### Computed density, density of states near the Fermi level, mean nearest-neighbour distance and formation energy for crystals of space group I4/mmm

The table below lists the density, density of states near the Fermi level, mean nearest-neighbour distance and formation energy of 7 crystals of space group I4/mmm, all calculated with PBE in VASP.

```
crystal,density (g/cm³),DOS within 0.2 eV of the Fermi level (states/eV per atom),mean nearest-neighbour distance (Å),formation energy (eV/atom)
SrAl4,2.90,0.2,2.81,-0.232
Na2PdH2,3.50,0.1,1.97,-0.265
CsZr2P2,4.01,0.5,2.90,-0.828
Sr2MoO4,5.55,0.4,2.15,-2.508
Zr2TiN3,6.59,0.4,2.20,-1.706
GdFe2Sb2,8.05,0.8,2.75,-0.244
Ta3NbRu4,13.45,0.9,2.73,-0.290
```

There is a general tendency for the density of states near the Fermi level to be higher in crystals whose density is higher. Exceptions exist. For Zr2TiN3, the density is 6.59 g/cm³ and the density of states near the Fermi level 0.4 states/eV per atom, for CsZr2P2 they are 4.01 g/cm³ and 0.5 states/eV per atom, so the density of Zr2TiN3 is higher while its density of states near the Fermi level is lower. For density, the extremes are Ta3NbRu4 (13.45 g/cm³), with the highest value, and SrAl4 (2.90 g/cm³), with the lowest value.

As is usual for PBE, volumes run slightly large and densities therefore slightly low.